### Table of density and volume per atom for crystals of space group Cmmm that contain sulfur

For 8 crystals of space group Cmmm that contain sulfur I computed the density and volume per atom using PBEsol as implemented in Quantum ESPRESSO. The values are collected below.

```
crystal	density (g/cm³)	volume per atom (Å³)
NbWS4	6.0	18.83
HfTiS2O2	5.9	15.17
MgCd3S4	5.3	19.25
AlWS4	5.1	18.58
Ge4SeS3	4.9	19.63
HfNb3S8	4.9	20.33
NbCrS4	4.1	18.31
Mg3ZnSe2S2	4.1	18.46
```

I see no clear relation between the density and the volume per atom in this table. The density follows from the mean atomic mass and the volume per atom: divide the first, in u, by the second, in Å³, and multiply by 1.6605 for g/cm³. In this set the volume per atom is smallest for HfTiS2O2 (15.17 Å³) and largest for HfNb3S8 (20.33 Å³).